Consider 10 crystals of space group P2/m. For each of them, formation energy, mean nearest-neighbour distance and density were calculated with MACE-MPA-0, using MACE, and the results are collected in the table.

```
crystal     formation energy (eV/atom)  mean nearest-neighbour distance (Å)  density (g/cm³)
KYSO                           −2.2571                                 2.58            3.253
TaNbS5                         −0.6071                                 2.32            3.885
Cu7AgO4                        −0.4597                                 1.88            6.188
Zn4Te2SeS                      −0.3028                                 2.69            6.268
IrMoTe2Se2                     −0.2212                                 2.57            8.767
TiTaNb2Re4                     −0.2124                                 2.70           15.041
Fe2NiPt                        −0.0719                                 2.61           11.777
MgAl5                           0.0138                                 2.86            2.542
Co4PdPt2Rh                      0.0170                                 2.64           12.881
ZrNb3                           0.0529                                 2.84            7.921
```

Of all entries, MgAl5 shows the largest mean nearest-neighbour distance (2.86 Å), while Cu7AgO4 shows the smallest (1.88 Å). As a rule, though not without exceptions, a larger mean nearest-neighbour distance goes together with a higher formation energy in this table. Against the tendency, KYSO combines a larger mean nearest-neighbour distance than Cu7AgO4 (2.58 Å against 1.88 Å) with a formation energy that is lower (−2.2571 eV/atom against −0.4597 eV/atom).